# Crystals that contain neodymium and their volume per atom, formation energy and net spin moment per atom outside the frozen 4f shells

The table we put together listed the volume per atom, formation energy and net spin moment per atom outside the frozen 4f shells of 9 crystals that contain neodymium, all calculated with PBE+U in VASP 6.6.1.

```
crystal        structure  volume per atom (Å³)  formation energy (eV/atom)  net moment per atom, without frozen 4f (μB)
Li2NdEuSi3          Cmcm                 20.67                       −0.51                                          0.0
Li8Nd5Eu2Si10       Cmmm                 20.26                       −0.52                                          0.0
Nd2CrSbO6           I4mm                 15.05                       −2.68                                          0.3
SrNdCo4O7             C2                 13.86                       −2.04                                          0.0
Ba2NdFe3O8        P4/mmm                 13.69                       −2.55                                          0.0
NdV2TlO8          P4/nnc                 12.72                       −2.40                                          0.0
Sr2Nd2Mn3O10      I4/mmm                 12.51                       −2.83                                          0.6
Nd2Ni2O5            Pbam                 12.49                       −2.53                                          0.0
CaNdCoO4            Cmcm                 12.00                       −2.76                                          0.0
```

Of all the crystals, Li2NdEuSi3 had the highest formation energy, −0.51 eV/atom, and Sr2Nd2Mn3O10 had the lowest formation energy, −2.83 eV/atom. On the whole, formation energy and volume per atom moved together here. Where the formation energy was higher, the volume per atom was mostly larger. An exception we marked was NdV2TlO8. Its formation energy of −2.40 eV/atom was higher than the −2.68 eV/atom of Nd2CrSbO6, but its volume per atom of 12.72 Å³ came out smaller than the 15.05 Å³ of Nd2CrSbO6.